Calculated density and lattice parameter a are tabulated for 10 crystals of space group P3m1 that contain nitrogen. Calculations were done with r2SCAN+rVV10 in the unnamed plane-wave code.

```
crystal      density (g/cm³)   a (Å)
AlB5P2N4                2.27  2.8647
AlB5PN5                 2.53  2.5729
GaB5PN5                 3.10  2.5752
Al4B2Sb3N3              4.65  3.0081
Ga3AlN4                 5.48  3.1573
Al4In2Sb3N3             5.53  3.2364
Ga3Sb2As3N4             5.92  3.1457
ZrZnN2                  6.29  3.2719
ZrPbN2                  6.81  3.5157
HfNbRu2N4               9.01  3.1145
```

A tendency is seen: as the density rises, the lattice parameter a mostly rises with it. Compare HfNbRu2N4 (density 9.01 g/cm³, lattice parameter a 3.1145 Å) with Al4In2Sb3N3 (density 5.53 g/cm³, lattice parameter a 3.2364 Å). HfNbRu2N4 has the higher density, yet the smaller lattice parameter a. The 3 crystals that contain phosphorus have a mean lattice parameter a of 2.6709 Å, the others a mean of 3.2071 Å.

Calculations of this kind do not show whether all of these crystals can be made. Some exist only on paper.